We computed the formation energy and net spin moment per atom of 10 crystals that contain boron at the PBE level in VASP 6.6.1, and the table gathers the values. Unlike the calculated values, the mean atomic mass comes from the formula rather than from the calculations. Whether all of these crystals can actually be made is not something these calculations can answer, and some of them are purely hypothetical.

| crystal | formation energy (eV/atom) | net moment per atom (μB) | mean atomic mass (u) |
|---|---|---|---|
| Co21Ni2B6 (Fm-3m) | −0.133 | 0.911 | 49 |
| GdB5C (P4mm) | −0.249 | 0.940 | 32 |
| TaNb2Mn3B3 (Pmma) | −0.563 | 0.010 | 63 |
| Ti4VAl2B3 (R-3m) | −0.367 | 0.000 | 33 |
| HfNi3B4 (P6_3/m) | −0.399 | 0.000 | 50 |
| Sc3Co5B2 (P4/mbm) | −0.506 | 0.000 | 45 |
| Fe2Co4W6B (Fd-3m) | −0.072 | 0.000 | 112 |
| Co21W2B6 (Fm-3m) | −0.223 | 0.616 | 58 |
| Hf5CrRu10B4 (P4/m) | −0.610 | 0.000 | 100 |
| Sc2FeRh5B2 (P4/mbm) | −0.720 | 0.426 | 68 |

In this table, the net spin moment per atom shows no clear dependence on the formation energy. Of the crystals listed, 4 contain cobalt. Their formation energy averages −0.234 eV/atom, against −0.485 eV/atom for the remaining ones.